Runs with PBE in VASP 6.6.1 give the lattice parameter a and density of 8 crystals with the rock-salt structure that contain boron shown below. The atomic mass column needs no calculation. Each value derives from the formula.

```
crystal  a (Å)  mean atomic mass (u)  density (g/cm³)
BO       3.887                    13             3.03
BSe      4.695                    45             5.76
BTe      5.092                    69             6.96
LaB      5.661                    75             5.48
HfB      4.836                    95            11.11
AuB      4.701                   104            13.29
PbB      5.255                   109             9.98
BBi      5.276                   110             9.94
```

As a rule, where the density is higher, the mean atomic mass is higher too. Exceptions exist, among them HfB and BBi. The density of HfB is higher (11.11 g/cm³ versus 9.94 g/cm³), while its mean atomic mass is lower (95 u versus 110 u).

BBi is less dense than HfB even with heavier atoms, because its atoms take up more room (18.36 Å³ against 14.15 Å³). Density divides mean atomic mass by volume per atom, and here the volume term wins. At the top in density stands AuB with 13.29 g/cm³, at the bottom BO with 3.03 g/cm³.